### Results on mean nearest-neighbour distance and surface energy for films with (0001) faces

So far, 10 films with (0001) faces have been calculated with SevenNet-0 in SevenNet, and their mean nearest-neighbour distance and surface energy are listed in the table.

```json
[
  {"crystal": "InCu3O2(0001)", "crystal structure": "R-3m", "film": "9.7 Å", "mean nearest-neighbour distance (Å)": 1.94, "surface energy (J/m²)": 0.2},
  {"crystal": "Sr3CrN3(0001)", "crystal structure": "P6_3/m", "film": "5.3 Å", "mean nearest-neighbour distance (Å)": 2.06, "surface energy (J/m²)": 0.3},
  {"crystal": "Co(0001)", "crystal structure": "hcp", "film": "13.9 Å", "mean nearest-neighbour distance (Å)": 2.47, "surface energy (J/m²)": 1.8},
  {"crystal": "Fe3Sn(0001)", "crystal structure": "P6_3/mmc", "film": "8.5 Å", "mean nearest-neighbour distance (Å)": 2.52, "surface energy (J/m²)": 1.3},
  {"crystal": "Ni3Sn(0001)", "crystal structure": "P6_3/mmc", "film": "8.4 Å", "mean nearest-neighbour distance (Å)": 2.53, "surface energy (J/m²)": 1.2},
  {"crystal": "Cu(0001)", "crystal structure": "hcp", "film": "4.1 Å", "mean nearest-neighbour distance (Å)": 2.55, "surface energy (J/m²)": 1.3},
  {"crystal": "TaSi2(0001)", "crystal structure": "P6_222", "film": "11.0 Å", "mean nearest-neighbour distance (Å)": 2.57, "surface energy (J/m²)": 1.6},
  {"crystal": "Sc3Al(0001)", "crystal structure": "P6_3/mmc", "film": "5.0 Å", "mean nearest-neighbour distance (Å)": 3.05, "surface energy (J/m²)": 1.3},
  {"crystal": "LiHg3(0001)", "crystal structure": "P6_3/mmc", "film": "9.6 Å", "mean nearest-neighbour distance (Å)": 3.07, "surface energy (J/m²)": 0.2},
  {"crystal": "Y(0001)", "crystal structure": "hcp", "film": "8.4 Å", "mean nearest-neighbour distance (Å)": 3.53, "surface energy (J/m²)": 0.5}
]
```

Here, mean nearest-neighbour distance seems unrelated to surface energy. The largest mean nearest-neighbour distance in the table belongs to Y(0001), at 3.53 Å, and the smallest to InCu3O2(0001), at 1.94 Å.